### Calculated refractive index, lattice parameter c and birefringence for crystals of space group P-3 that contain oxygen

The table lists refractive index, lattice parameter c and birefringence for 6 crystals of space group P-3 that contain oxygen. All values are calculated with PBEsol in VASP.

| crystal | long-wavelength refractive index | c (Å) | birefringence, extraordinary less ordinary index |
|---|---|---|---|
| Na2TeO3 | 1.80 | 6.2528 | −0.118 |
| KNa3Te2O6 | 1.80 | 6.3572 | −0.110 |
| K3NaTe2O6 | 1.75 | 6.7168 | −0.075 |
| K3NaSe2O6 | 1.66 | 6.6591 | −0.068 |
| K2TeO3 | 1.71 | 6.9760 | −0.065 |
| CsSbP2O8 | 1.68 | 9.2080 | 0.003 |

Refractive index tends to fall as birefringence rises in this table. Against the trend, K2TeO3 has a higher birefringence than K3NaSe2O6, -0.065 against -0.068, while its refractive index of 1.71 is higher than the 1.66 of K3NaSe2O6.